This table gives the distance to the site's neighbours and change in volume per atom of 10 point defects in crystals that contain phosphorus. The figures were calculated, using r2SCAN within the unnamed code.

| crystal | crystal structure | defect | mean distance to neighbours (Å) | change in volume (%) |
|---|---|---|---|---|
| Ta4As3P | C2 | 16.7% Ge | 2.6304 | 0.4 |
| Ga7SbAs3P3 | Imm2 | Sn-doped, cell of 28 atoms | 2.5839 | 1.9 |
| Al2In5AsP6 | Imm2 | 20% Sn | 2.5567 | 1.4 |
| Al4Ga2P3N3 | P3m1 | Te-doped, cell of 48 atoms | 2.5541 | 2.0 |
| AlGaIn2P4 | Pm | 25% Si | 2.5271 | 2.6 |
| SrPdP | P6_3/mmc | S-doped, cell of 24 atoms | 2.4381 | -0.3 |
| AlP | zinc blende | W-doped, cell of 54 atoms | 2.3889 | 0.1 |
| CdSnP2 | I-42d | Ga-doped, cell of 40 atoms | 2.3782 | -1.3 |
| YAlAsP | Pmm2 | 25% Si | 2.3747 | -1.5 |
| AlGa3PN3 | Cm | 8.33% Zn | 2.1138 | -0.8 |

As a general trend, a crystal with a larger distance to the site's neighbours tends to have a larger change in volume per atom too. One case running against this is Ta4As3P with 16.7% Ge, whose distance to the site's neighbours (2.6304 Å) exceeds that of AlGaIn2P4 with 25% Si (2.5271 Å) while its change in volume per atom (0.4 %) is smaller than that of AlGaIn2P4 with 25% Si (2.6 %). Of the crystals listed, AlGaIn2P4 with 25% Si has the largest change in volume per atom (2.6 %) and YAlAsP with 25% Si the smallest (-1.5 %).